I calculated the formation energy, density and lattice parameter a of 8 crystals of space group P4mm that contain boron with PBE, using VASP 6.6.1, and put the results in the table below.

```
crystal   formation energy (eV/atom)  density (g/cm³)   a (Å)
ScB5P                           0.04              2.6  4.1037
SmB5P                          −0.13              4.8  4.2383
YB5C                           −0.19              3.9  4.1484
CeB5C                          −0.32              5.1  4.1289
ZrHfCo6B                       −0.35              9.7  3.8484
ZrHfNi6B                       −0.47              9.4  3.6174
ZrHfIr6B                       −0.75             17.7  4.0989
ZrHfPt6B                       −0.87             16.9  3.9362
```

Crystals with a larger lattice parameter a mostly have a higher formation energy as well, though not in every case. I'd point to YB5C and ScB5P as one exception. The lattice parameter a is 4.1484 Å for YB5C and 4.1037 Å for ScB5P, while the formation energy is −0.19 eV/atom for YB5C and 0.04 eV/atom for ScB5P, so the formation energy of YB5C is lower despite its larger lattice parameter a.